# Band gap and density for a set of crystals of space group I4mm that contain oxygen

The table below lists the band gap and density of 14 crystals of space group I4mm that contain oxygen, all calculated with PBE in VASP.

```
crystal,band gap (eV),density (g/cm³)
Ca3VSbO7,0.00,4.289
TaSbO5,1.68,4.795
Ca3VBiO7,0.00,4.729
BaSrZr2O6,3.25,5.620
LaMgScO4,2.78,5.130
LaYZnO4,0.74,6.304
BaSrPtO4,0.00,7.501
YScPdO4,0.17,5.834
Ca4BiAsO,1.09,4.305
YAlPdO4,0.00,5.311
SrTiCuO4,0.00,5.188
Sr2CaHf2O7,3.60,6.469
ZnSnO2,1.09,5.387
La3BiCl4O4,3.97,5.822
```

In this table there is no clear relationship between the density and the band gap. Averaged over the 3 crystals that contain lanthanum, the band gap is 2.50 eV, compared with 0.99 eV for the rest. YScPdO4 (density 5.834 g/cm³) and La3BiCl4O4 (density 5.822 g/cm³) are nearly identical in density but not in band gap, which is 0.17 eV and 3.97 eV respectively.